### Computed band gaps for crystals that contain aluminium

Calculated band gaps for 18 crystals that contain aluminium follow. Method: HSE03, program: VASP 6.6.1. The crystal structures used here had been relaxed with PBE. The mean atomic mass column comes from the chemical formula, not from the calculations.

```json
[
  {"crystal": "Al3Ga3PN5", "structure": "P3m1", "mean atomic mass (u)": 32.59, "band gap (eV)": 0.00},
  {"crystal": "AlGa5As6", "structure": "Cm", "mean atomic mass (u)": 68.76, "band gap (eV)": 1.03},
  {"crystal": "Ga3AlAs4", "structure": "Amm2", "mean atomic mass (u)": 66.98, "band gap (eV)": 1.08},
  {"crystal": "YSc2AlN4", "structure": "P2/m", "mean atomic mass (u)": 32.73, "band gap (eV)": 1.15},
  {"crystal": "Al3SbAs2", "structure": "P3m1", "mean atomic mass (u)": 58.76, "band gap (eV)": 1.20},
  {"crystal": "GaAl3As4", "structure": "R3m", "mean atomic mass (u)": 56.29, "band gap (eV)": 1.74},
  {"crystal": "Al4AsP3", "structure": "R3m", "mean atomic mass (u)": 34.47, "band gap (eV)": 1.85},
  {"crystal": "Al2AsP", "structure": "R3m", "mean atomic mass (u)": 39.96, "band gap (eV)": 1.86},
  {"crystal": "Al4AsP3", "structure": "Amm2", "mean atomic mass (u)": 34.47, "band gap (eV)": 1.89},
  {"crystal": "Al12SbAs8P3", "structure": "Cm", "mean atomic mass (u)": 47.41, "band gap (eV)": 1.89},
  {"crystal": "AlAs", "structure": "wurtzite", "mean atomic mass (u)": 50.95, "band gap (eV)": 2.23},
  {"crystal": "Cs2AlCuCl6", "structure": "Fm-3m", "mean atomic mass (u)": 56.90, "band gap (eV)": 2.27},
  {"crystal": "Al5In3N8", "structure": "Cm", "mean atomic mass (u)": 36.96, "band gap (eV)": 2.61},
  {"crystal": "ScAl2Ga3N6", "structure": "P3m1", "mean atomic mass (u)": 32.68, "band gap (eV)": 3.48},
  {"crystal": "AlGa2InO6", "structure": "R3", "mean atomic mass (u)": 37.72, "band gap (eV)": 3.80},
  {"crystal": "AlBN2", "structure": "R3m", "mean atomic mass (u)": 16.45, "band gap (eV)": 3.90},
  {"crystal": "La2ScAlO6", "structure": "P4/mmm", "mean atomic mass (u)": 44.58, "band gap (eV)": 4.06},
  {"crystal": "La2YAlO6", "structure": "Pm", "mean atomic mass (u)": 48.97, "band gap (eV)": 4.36}
]
```

In this set, mean atomic mass does not follow band gap in any clear way. The 3 crystals that contain oxygen have a mean band gap of 4.07 eV. The others average 1.88 eV. The largest band gap in the table belongs to La2YAlO6 (4.36 eV), the smallest to Al3Ga3PN5 (0.00 eV).